This table holds calculated formation energies for 14 crystals of space group Cmmm, obtained with LDA in VASP 6.6.1. Unlike the other columns, the mean atomic mass was fixed by the formula alone.

| crystal | formation energy (eV/atom) | mean atomic mass (u) |
|---|---|---|
| In3Ni2Au | -0.2356 | 110 |
| Na3Pb2 | -0.1519 | 97 |
| Al2AgAu | -0.0929 | 90 |
| NbSbSe4 | -0.2926 | 88 |
| Ga2CdAs2 | 0.0998 | 80 |
| CoCu | 0.2032 | 61 |
| Al4Ni3Cu | -0.6040 | 43 |
| Co3PdSi8 | -0.5438 | 42 |
| Sc3InN4 | -1.7103 | 38 |
| Sc7GaN8 | -2.0510 | 31 |
| ZrSiO4 | -3.2904 | 31 |
| Sc7AlN8 | -2.1895 | 28 |
| SiGeO4 | -2.6082 | 27 |
| Sc7BN8 | -1.7893 | 27 |

The formation energy ranged from -3.2904 eV/atom for ZrSiO4 to 0.2032 eV/atom for CoCu. As a tendency, crystals with a higher formation energy also showed a higher mean atomic mass.

This did not hold for CoCu and In3Ni2Au. CoCu had a higher formation energy (0.2032 eV/atom, against -0.2356 eV/atom for In3Ni2Au), and yet its mean atomic mass was lower: 61 u against 110 u. Averaged over the 3 crystals that contain silicon, the formation energy was -2.1475 eV/atom, compared with -0.8013 eV/atom for the others.